The table lists the densities of states near the Fermi level of 15 crystals that contain silicon, as calculated with TPSS in VASP 6.6.1. All calculations were performed on structures previously relaxed with PBE. The mean atomic mass is included for reference and follows from the formula rather than from the calculations.

```
crystal           DOS within 0.2 eV of the Fermi level (states/eV per atom)  mean atomic mass (u)
GeSiC2 (C2/m)                                                         0.160                  31.2
Ni4Si3Ge (R3)                                                         0.353                  49.0
PtW3Si5 (Imm2)                                                        0.504                  98.6
PdSi2 (P6_3/mmc)                                                      0.435                  54.2
Hf4Si3Ge (P2/m)                                                       0.450                 108.9
SiSn2Pb (R3m)                                                         0.167                 118.2
TiWSi4 (Amm2)                                                         0.558                  57.3
Ti2NbVSi4 (Pmm2)                                                      0.609                  44.0
TaSiC2 (P6_3mc)                                                       0.337                  58.3
TaSi4C5 (Cm)                                                          0.304                  35.3
CoNiRuSi6 (I4mm)                                                      0.389                  43.0
NiRuSi4 (P4/mmm)                                                      0.352                  45.4
TaSi2 (P6_222)                                                        0.341                  79.0
CaSiGe (R3m)                                                          0.194                  46.9
SiGe2Sn (R-3m)                                                        0.197                  73.0
```

For Ti2NbVSi4 a density of states near the Fermi level of 0.609 states/eV per atom was obtained, the highest in the set, and for GeSiC2 one of 0.160 states/eV per atom, the lowest. No consistent trend of the density of states near the Fermi level with the mean atomic mass could be identified in the table. The mean atomic mass is nearly the same for TiWSi4 (57.3 u) and TaSiC2 (58.3 u), but the density of states near the Fermi level differs clearly: 0.558 states/eV per atom against 0.337 states/eV per atom. A mean density of states near the Fermi level of 0.271 states/eV per atom is found for the 5 crystals that contain germanium, compared with 0.400 states/eV per atom for the rest.